Results for point defects in crystals that contain oxygen: maximum gap near the Fermi level and change in volume per atom

The table below lists maximum gap near the Fermi level and change in volume per atom for 11 point defects in crystals that contain oxygen. All values were calculated with PBE in VASP.

```
crystal   crystal structure                      defect  max. gap near the Fermi level (eV)  change in volume (%)
NaLuO2             I4_1/amd  Li-doped, cell of 32 atoms                               4.262                -1.024
BaZrO3     cubic perovskite                    12.5% Ta                               3.004                -0.914
Zr3HfO8               P-4m2                    16.7% Ta                               3.723                -0.468
ZrHf3O8               P-4m2                    8.33% Ta                               3.901                -0.116
Ta3NbO10               Pmm2   W-doped, cell of 28 atoms                               1.644                 0.076
MgZn2O3                Imm2  Ga-doped, cell of 30 atoms                               1.338                 0.810
HfTi3O8               P-4m2                    8.33% Nb                               2.126                 0.815
Mg5ZnO6                C2/m                     8.33% N                               2.567                 0.895
CeO2               fluorite                     12.5% N                               1.145                 1.057
MgZn3O4               P-4m2  In-doped, cell of 32 atoms                               0.918                 2.571
AlGa3O6                  Cm                    16.7% Sn                               1.726                 6.104
```

AlGa3O6 with 16.7% Sn has the largest change in volume per atom in the table, at 6.104 %. Li-doped NaLuO2 has the smallest, at -1.024 %. Sorting by change in volume per atom roughly reverses the order by maximum gap near the Fermi level. A larger change in volume per atom mostly means a smaller maximum gap near the Fermi level. Compare Mg5ZnO6 with 8.33% N and W-doped Ta3NbO10. Change in volume per atom: 0.895 % and 0.076 %. Maximum gap near the Fermi level: 2.567 eV and 1.644 eV. So Mg5ZnO6 with 8.33% N has the larger change in volume per atom but the larger maximum gap near the Fermi level.